## Electron affinity, ionisation energy and mean nearest-neighbour distance across films with (10-10) faces

Here are 13 films with (10-10) faces, each with its electron affinity, ionisation energy and mean nearest-neighbour distance as calculated with PBE in VASP 6.6.1.

```
crystal         crystal structure    film  electron affinity (eV)  ionisation energy (eV)  mean nearest-neighbour distance (Å)
MgTe(10-10)              wurtzite   8.0 Å                    3.35                     5.8                               2.7389
BN(10-10)                wurtzite   4.4 Å                    1.22                     5.8                               1.4236
ZnSe(10-10)              wurtzite   7.0 Å                    3.90                     5.7                               2.4057
GaN(10-10)               wurtzite  11.2 Å                    4.21                     5.7                               1.9107
AlAs(10-10)              wurtzite   3.5 Å                    3.23                     5.6                               2.4215
Si5SnC6(10-10)               P31m   4.8 Å                    5.12                     5.3                               1.8291
InN(10-10)               wurtzite   6.2 Å                    4.56                     5.2                               2.0921
Sc2AlN3(10-10)              P-3m1   5.4 Å                    3.11                     4.9                               1.9442
PbSnS2(10-10)                R-3m   4.8 Å                    4.08                     4.9                               2.6385
Pb4SeS3(10-10)               R-3m   6.2 Å                    4.27                     4.6                               2.7362
AlIn2P3(10-10)              P-3m1   6.6 Å                    4.08                     4.2                               2.5551
ZrHfC2(10-10)                R-3m   3.8 Å                    3.19                     3.6                               2.1725
TiSiC2(10-10)              P6_3mc   5.5 Å                    2.92                     3.3                               1.8616
```

Knowing the mean nearest-neighbour distance of a crystal in this table says little about its electron affinity. The mean nearest-neighbour distance of Si5SnC6(10-10) (1.8291 Å) is close to that of TiSiC2(10-10) (1.8616 Å). Their electron affinity, however, differs clearly, at 5.12 eV against 2.92 eV. MgTe(10-10) has the largest mean nearest-neighbour distance in the table, at 2.7389 Å. BN(10-10) has the smallest mean nearest-neighbour distance, at 1.4236 Å.